Table of net spin moments per atom for crystals that contain iridium

For 12 crystals that contain iridium, we calculated the net spin moments per atom with PBE, using Quantum ESPRESSO. The results are collected in the table below. The crystal structures had been relaxed with PBEsol before these calculations. We include the mean atomic mass for reference. It is obtained from the formula, not computed.

| crystal | structure | mean atomic mass (u) | net moment per atom (μB) |
|---|---|---|---|
| LiIrF6 | R-3 | 39.14 | 0.25 |
| Sr3LiIrO6 | R-3c | 50.73 | 0.18 |
| HfVIrWO8 | Pmmm | 61.12 | 0.12 |
| TaIr2RuO8 | Cmm2 | 66.20 | 0.06 |
| Mn6NiIr | P4/mmm | 72.57 | 0.13 |
| CrIrBi2O6 | P4mm | 75.82 | 0.29 |
| Co3PdIr | P2/m | 95.09 | 1.21 |
| La2Mn3Ir3Ge4 | P2/m | 109.15 | 0.56 |
| Co4PdPt2Ir | P2/m | 115.57 | 1.09 |
| Co2Ir2Ru | I4/mmm | 120.68 | 0.68 |
| Co2PtIr | C2/m | 126.29 | 1.08 |
| MnIr3 | P6_3/mmc | 157.90 | 0.42 |

On the whole, the net spin moment per atom rises with the mean atomic mass. The trend does not hold for MnIr3 and Co3PdIr. Although the mean atomic mass of MnIr3 is higher (157.90 u versus 95.09 u), its net spin moment per atom (0.42 μB) is smaller than that of Co3PdIr (1.21 μB). The tendency also fails for TaIr2RuO8 compared with LiIrF6. The mean atomic mass of TaIr2RuO8 is higher (66.20 u against 39.14 u), and yet its net spin moment per atom is smaller than that of LiIrF6 (0.06 μB against 0.25 μB). At the top end of the net spin moment per atom values sits Co3PdIr with 1.21 μB. At the bottom end is TaIr2RuO8 with 0.06 μB. The mean net spin moment per atom is 1.02 μB among the 4 entries that contain cobalt and 0.25 μB among those that do not.